Calculated band gap, ionisation energy and electron affinity of films with (11-20) faces that contain phosphorus

For 13 films with (11-20) faces that contain phosphorus, the band gap, ionisation energy and electron affinity were calculated with r2SCAN in the unnamed plane-wave code, and the results are collected in the table. Before these calculations, the structures were relaxed with a different method, PBEsol.

| crystal | crystal structure | film | band gap (eV) | ionisation energy (eV) | electron affinity (eV) |
|---|---|---|---|---|---|
| Al2InAsP2(11-20) | P3m1 | 8.0 Å | 1.6 | 5.75 | 4.1 |
| Al2GaInP4(11-20) | R3m | 9.8 Å | 1.3 | 5.73 | 4.4 |
| Ga5AsP4(11-20) | R3m | 3.9 Å | 2.0 | 5.72 | 3.7 |
| ScP(11-20) | P6_3/mmc | 3.7 Å | 1.2 | 5.51 | 4.3 |
| In2AsP(11-20) | R3m | 4.2 Å | 1.9 | 5.44 | 3.5 |
| AlGa4P2N3(11-20) | R3m | 5.1 Å | 1.2 | 5.36 | 4.2 |
| In2TlP3(11-20) | P3m1 | 6.3 Å | 0.9 | 5.30 | 4.4 |
| In5As3P2(11-20) | R3m | 8.5 Å | 1.4 | 5.26 | 3.9 |
| Ga4SbAsP2(11-20) | R3m | 6.0 Å | 0.4 | 5.26 | 4.9 |
| In4As2PN(11-20) | R3m | 6.1 Å | 0.8 | 5.20 | 4.4 |
| AlB2AsP2(11-20) | P3m1 | 6.7 Å | 0.5 | 5.19 | 4.7 |
| Al4SbP3(11-20) | R3m | 9.9 Å | 0.6 | 5.16 | 4.6 |
| Ga3SbAsP(11-20) | P3m1 | 8.1 Å | 1.1 | 5.08 | 4.0 |

Among these crystals, the band gap is largest for Ga5AsP4(11-20) and smallest for Ga4SbAsP2(11-20), at 2.0 eV and 0.4 eV respectively. On the whole, the crystals whose electron affinity is larger are those whose band gap is smaller. The trend does not hold everywhere. Compared with Ga3SbAsP(11-20), Al2GaInP4(11-20) has a larger electron affinity (4.4 eV against 4.0 eV), but its band gap is larger (1.3 eV against 1.1 eV).